The following 8 crystals that contain sulfur were calculated with PBE+D3(BJ) in VASP. The table gives their volume per atom, minimum direct gap and density.

<table>
<tr><th>crystal</th><th>structure</th><th>volume per atom (Å³)</th><th>minimum direct gap (eV)</th><th>density (g/cm³)</th></tr>
<tr><td>ZnAl2S4</td><td>R3m</td><td>19.1</td><td>0.96</td><td>3.1</td></tr>
<tr><td>SeS</td><td>P2</td><td>24.1</td><td>1.07</td><td>3.8</td></tr>
<tr><td>ZrS2</td><td>P2_1/c</td><td>19.7</td><td>1.00</td><td>4.4</td></tr>
<tr><td>Y4Te3S3</td><td>R3m</td><td>27.8</td><td>0.86</td><td>5.0</td></tr>
<tr><td>Hf2TiSnS8</td><td>P2/m</td><td>21.1</td><td>0.56</td><td>5.1</td></tr>
<tr><td>GaIn5Se4S2</td><td>Cm</td><td>27.5</td><td>0.50</td><td>5.1</td></tr>
<tr><td>Cd2TeS</td><td>P-4m2</td><td>29.6</td><td>0.53</td><td>5.4</td></tr>
<tr><td>W2TeS3</td><td>P-3m1</td><td>19.0</td><td>1.43</td><td>8.6</td></tr>
</table>

In general, a larger volume per atom goes with a smaller minimum direct gap in this table. One exception is SeS compared with ZnAl2S4. Its volume per atom of 24.1 Å³ exceeds the 19.1 Å³ of ZnAl2S4, while its minimum direct gap of 1.07 eV is larger than the 0.96 eV of ZnAl2S4. For ZnAl2S4 and W2TeS3, the volume per atom hardly differs (19.1 Å³ against 19.0 Å³), whereas the minimum direct gap differs markedly (0.96 eV against 1.43 eV). Across the table, Cd2TeS is at the top end of the volume per atom range with 29.6 Å³, and W2TeS3 is at the bottom end with 19.0 Å³.